**Computed c-axis product of resistivity and mean free path, phonon-limited resistivity at 300 K and density across crystals of space group P4/mmm**

Table of c-axis product of resistivity and mean free path, phonon-limited resistivity at 300 K and density, calculated with PBEsol in the unnamed plane-wave code, covering 10 crystals of space group P4/mmm.

```
crystal   c-axis product of resistivity and mean free path (×10⁻¹⁶ Ω m²)  resistivity from phonons at 300 K (μΩ cm)  density (g/cm³)
HfNbGe2                                                            11.03                                      61.84             9.40
Ta2RuW                                                             16.59                                      12.78            16.78
TaNb3                                                               4.16                                      17.61            10.87
HfTiB2                                                              6.56                                      10.37             8.17
In4CuAu                                                            11.03                                       6.72             9.13
Al2CuRh3                                                           16.26                                       8.78             9.13
InNiAu2                                                             9.49                                      16.25            14.64
Pt3Ir                                                               5.25                                      11.36            21.81
Y3Zn2Pd                                                            26.31                                      42.27             6.51
NbW                                                                10.13                                       6.51            13.95
```

In this table the c-axis product of resistivity and mean free path and the phonon-limited resistivity at 300 K show no clear relation. Range of phonon-limited resistivity at 300 K: from 6.51 μΩ cm for NbW up to 61.84 μΩ cm for HfNbGe2.